This table gives calculated values of the minimum direct gaps for 15 crystals that contain oxygen. The calculations used LDA and were carried out in PySCF. The calculations rest on crystal structures obtained beforehand by relaxation with PBEsol. The mean atomic mass requires no calculation of the crystal, since it is fixed by the chemical formula.

| crystal | structure | minimum direct gap (eV) | mean atomic mass (u) |
|---|---|---|---|
| Ti2N2O | Cmc2_1 | 2.07 | 27.95 |
| GeO2 | P3_121 | 3.33 | 34.88 |
| LaLuAl2O6 | R32 | 5.05 | 46.38 |
| ZrO2 | P4_2/mnm | 3.45 | 41.07 |
| SiO2 | rutile | 5.00 | 20.03 |
| BaO2 | I4/mmm | 1.96 | 56.44 |
| LuTaO4 | P-4m2 | 2.99 | 69.99 |
| La2LuYO6 | P3m1 | 3.55 | 63.77 |
| ZrGeO4 | Cmmm | 1.16 | 37.98 |
| TiGeO4 | Cmmm | 1.07 | 30.75 |
| BaSnO3 | cubic perovskite | 0.78 | 60.81 |
| Ba2ScTaO6 | Pmm2 | 1.56 | 59.66 |
| Ba2TaBiO6 | Pmm2 | 2.14 | 76.06 |
| BaTiSO2 | Pmm2 | 1.33 | 49.85 |
| SiO2 | I-42d | 6.17 | 20.03 |

No evident connection between the minimum direct gap and the mean atomic mass can be discerned in these data. For LaLuAl2O6 the minimum direct gap is 5.05 eV and for SiO2 (rutile) it is 5.00 eV, almost the same value, while the mean atomic mass amounts to 46.38 u for the former and 20.03 u for the latter.